## Computed densities of states near the Fermi level for a set of crystals that contain copper

The table below lists the densities of states near the Fermi level of 6 crystals that contain copper, calculated with PW91 in PySCF. All structures used here were relaxed beforehand with PBEsol. The mean atomic mass was obtained from the formula and not from the calculations.

```
crystal   structure  mean atomic mass (u)  DOS within 0.2 eV of the Fermi level (states/eV per atom)
ZnCu      CsCl type                 64.46                                                       0.24
LiCu      CsCl type                 35.24                                                       0.30
Cu3Pt    Cu3Au type                 96.43                                                       0.45
CuIrGe2        Pnnm                100.26                                                       0.36
Cu3Au    Cu3Au type                 96.90                                                       0.29
CuPd3          Cmmm                 95.70                                                       1.08
```

No clear relation between the mean atomic mass and the density of states near the Fermi level is apparent in these data. The density of states near the Fermi level is highest for CuPd3 (1.08 states/eV per atom) and lowest for ZnCu (0.24 states/eV per atom).